## Change in volume per atom and gap between filled and empty levels in a set of tellurium-doped crystals

The table below lists the change in volume per atom and gap between filled and empty levels of 18 tellurium-doped crystals, as calculated with rVV10 in the unnamed code.

```
crystal      crystal structure                      defect  change in volume (%)  gap between filled and empty levels (eV)
InSe                  P6_3/mmc  Te-doped, cell of 32 atoms                  1.27                                     0.000
TlI                       Cmcm  Te-doped, cell of 24 atoms                 −1.04                                     0.000
CuSiO3                    Pmma  Te-doped, cell of 40 atoms                  5.82                                     0.000
WS2                   P6_3/mmc  Te-doped, cell of 24 atoms                  3.87                                     0.022
GeS2                  P4_2/nmc  Te-doped, cell of 24 atoms                  3.59                                     0.029
HfTiSe2S2                 P3m1  Te-doped, cell of 24 atoms                  2.85                                     0.042
Pb3I5Br                   P3m1  Te-doped, cell of 36 atoms                 −0.81                                     0.049
Bi2Se3                    R-3m  Te-doped, cell of 35 atoms                  0.93                                     0.162
GaSe                  P6_3/mmc  Te-doped, cell of 32 atoms                  1.61                                     0.333
GeSe                      Pnma  Te-doped, cell of 32 atoms                  2.02                                     0.344
Ga8Se5S3                  P3m1  Te-doped, cell of 48 atoms                  1.76                                     0.442
Al3Ga5Se4S4               P3m1  Te-doped, cell of 48 atoms                  1.95                                     0.542
HfSe2                CdI2 type  Te-doped, cell of 27 atoms                  1.43                                     0.604
InSbS                     C2/m  Te-doped, cell of 36 atoms                  1.73                                     0.680
Bi2S2O                    Cmme  Te-doped, cell of 30 atoms                  3.12                                     0.779
SiS2                 CdI2 type  Te-doped, cell of 72 atoms                  1.59                                     0.933
GaS                   P6_3/mmc  Te-doped, cell of 32 atoms                  3.12                                     0.975
HfS2                 CdI2 type  Te-doped, cell of 27 atoms                  1.08                                     1.155
```

For this set, the gap between filled and empty levels and the change in volume per atom appear to be unrelated. Te-doped CuSiO3 shows the largest change in volume per atom in the table (5.82 %), while the smallest belongs to Te-doped TlI (−1.04 %).